Point defects in crystals that contain hafnium compared by maximum shift of a host atom, defect formation energy, outward shift of the neighbours and density of states near the Fermi level

We calculated the maximum shift of a host atom, defect formation energy, outward shift of the neighbours and density of states near the Fermi level of 6 point defects in crystals that contain hafnium with PBEsol, running the calculations in the unnamed code. The table gathers the results.

```json
[
  {"crystal": "HfMo2", "crystal structure": "cubic Laves", "defect": "Mo vacancy, cell of 23 atoms", "max. shift of a host atom (Å)": 0.13, "defect formation energy (eV)": 3.163, "mean outward shift of neighbours (Å)": -0.12, "DOS within 0.4 eV of the Fermi level (states/eV per atom)": 0.8},
  {"crystal": "Hf2Ti2C3N", "crystal structure": "R-3m", "defect": "Hf vacancy, cell of 31 atoms", "max. shift of a host atom (Å)": 0.07, "defect formation energy (eV)": 8.760, "mean outward shift of neighbours (Å)": 0.06, "DOS within 0.4 eV of the Fermi level (states/eV per atom)": 0.3},
  {"crystal": "Hf3TiN4", "crystal structure": "C2/m", "defect": "N vacancy (site 4 of 5), cell of 47 atoms", "max. shift of a host atom (Å)": 0.07, "defect formation energy (eV)": 3.252, "mean outward shift of neighbours (Å)": 0.03, "DOS within 0.4 eV of the Fermi level (states/eV per atom)": 0.4},
  {"crystal": "ZrHfV4", "crystal structure": "F-43m", "defect": "V vacancy, cell of 23 atoms", "max. shift of a host atom (Å)": 0.21, "defect formation energy (eV)": 2.060, "mean outward shift of neighbours (Å)": -0.18, "DOS within 0.4 eV of the Fermi level (states/eV per atom)": 1.6},
  {"crystal": "ZrHfN2", "crystal structure": "P-6m2", "defect": "Hf vacancy, cell of 47 atoms", "max. shift of a host atom (Å)": 0.09, "defect formation energy (eV)": 4.340, "mean outward shift of neighbours (Å)": 0.09, "DOS within 0.4 eV of the Fermi level (states/eV per atom)": 0.3},
  {"crystal": "HfN", "crystal structure": "NiAs type", "defect": "Hf vacancy, cell of 35 atoms", "max. shift of a host atom (Å)": 0.10, "defect formation energy (eV)": 0.171, "mean outward shift of neighbours (Å)": 0.09, "DOS within 0.4 eV of the Fermi level (states/eV per atom)": 0.2}
]
```

A crystal with a larger maximum shift of a host atom will, more often than not, have a lower defect formation energy. The Mo vacancy in HfMo2 and the Hf vacancy in HfN run against this tendency. The Mo vacancy in HfMo2 has the larger maximum shift of a host atom of the two (0.13 Å and 0.10 Å), while its defect formation energy is higher (3.163 eV and 0.171 eV). Start by finding the ends of the range. The Hf vacancy in Hf2Ti2C3N has the highest defect formation energy in the table, 8.760 eV, and the Hf vacancy in HfN has the lowest defect formation energy, 0.171 eV.

These are neutral defects. Their energies are for exchanging atoms with the pure elements.